### Formation energy and volume per atom computed for a set of crystals that contain tantalum

The formation energy and volume per atom given here for 19 crystals that contain tantalum are results of PBE calculations run in GPAW 26.7.0.

| crystal | formation energy (eV/atom) | volume per atom (Å³) |
|---|---|---|
| TaRu2 (cubic Laves) | -0.06 | 15.538 |
| TaAl12 (Im-3) | -0.06 | 17.340 |
| TaBe12 (I4/mmm) | -0.14 | 8.713 |
| TaNbV3Mn (R3m) | -0.21 | 14.723 |
| TaWC2 (Imm2) | -0.22 | 11.039 |
| ZrTa2Co8Ir (Cm) | -0.26 | 12.693 |
| TiTa3Ru4 (Cmmm) | -0.41 | 15.618 |
| Ta5AlC6 (Pmmm) | -0.50 | 11.019 |
| TaAsP (P2/m) | -0.56 | 17.215 |
| HfTaVC2 (R3m) | -0.58 | 12.662 |
| Ta2SbPS2 (Cm) | -0.61 | 19.547 |
| Ta3Se4 (C2/m) | -0.65 | 19.916 |
| Ta5NbC6 (P-3m1) | -0.65 | 11.219 |
| LaCeTa2SeS (P4mm) | -0.69 | 25.240 |
| TaS (WC type) | -0.70 | 15.517 |
| ZrTa4C5 (Immm) | -0.73 | 11.524 |
| Zr2TiTaSi4 (Pm) | -0.77 | 16.412 |
| Hf3TaNb2C6 (P-3m1) | -0.84 | 11.855 |
| TaSn2BiO6 (Fm-3m) | -1.47 | 15.741 |

Sorting by the volume per atom gives no clear order in the formation energy. A calculated result does not prove that a crystal can be made. Some of the crystals in this set exist only on paper.